The values in the table come from SevenNet-l3i5+D3(BJ) calculations in SevenNet and give the elastic constant C33 and density of 8 crystals of space group R3m.

\begin{tabular}{lrr}
\hline
crystal & C33 (GPa) & density (g/cm³) \\
\hline
Mg2SbI & 47 & 3.7 \\
AlIn3Sb2P2 & 93 & 4.9 \\
BaMgTeSe & 67 & 5.1 \\
Ga3In4As7 & 98 & 5.4 \\
BiSbS3 & 46 & 5.9 \\
BiSbSe3 & 42 & 7.0 \\
BiSbTe2Se & 38 & 7.2 \\
BiSbTe3 & 45 & 7.3 \\
\hline
\end{tabular}

The elastic constant C33 ranges from 38 GPa for BiSbTe2Se to 98 GPa for Ga3In4As7. On the whole, the density falls as the elastic constant C33 rises, with some exceptions. Compared with Mg2SbI, Ga3In4As7 has a higher elastic constant C33, 98 GPa against 47 GPa, but a density that is higher, 5.4 g/cm³ against 3.7 g/cm³.